# Crystals of four elements, calculated densities of states near the Fermi level

The densities of states near the Fermi level shown here for 12 crystals of four elements are calculated values. FLEUR was used, with revPBE as the method. Prior to these calculations, the structures were relaxed with PBEsol. No calculation is needed for the mean atomic mass, which is given by the formula. Calculations of this kind do not show whether all of these crystals can be made. Some of them exist only on paper.

| crystal | structure | DOS within 0.2 eV of the Fermi level (states/eV per atom) | mean atomic mass (u) |
|---|---|---|---|
| Nb4Ru2CN | P-3m1 | 0.670 | 75 |
| NbMnSi2Pb2 | C2/m | 0.598 | 103 |
| ZrTiTa2Si4 | Pmmm | 0.482 | 77 |
| TaNb2CN2 | Immm | 0.427 | 68 |
| Nb2SnPbO6 | P4/mmm | 0.411 | 61 |
| Ta2NbCN2 | P-6m2 | 0.390 | 82 |
| HfWCN | P3m1 | 0.366 | 97 |
| InGeBiTe4 | I-4m2 | 0.356 | 130 |
| CaPb2BiAs | P3m1 | 0.324 | 148 |
| Sr2NbRuO6 | I4/m | 0.323 | 47 |
| LiAuB2C2 | P-3m1 | 0.269 | 42 |
| NbWSi3Ge | P4mm | 0.242 | 72 |

When the mean atomic mass and the density of states near the Fermi level are compared across the table, no consistent relation is found. The density of states near the Fermi level of Nb4Ru2CN, 0.670 states/eV per atom, is the highest value in the table. At the other end, 0.242 states/eV per atom is obtained for NbWSi3Ge.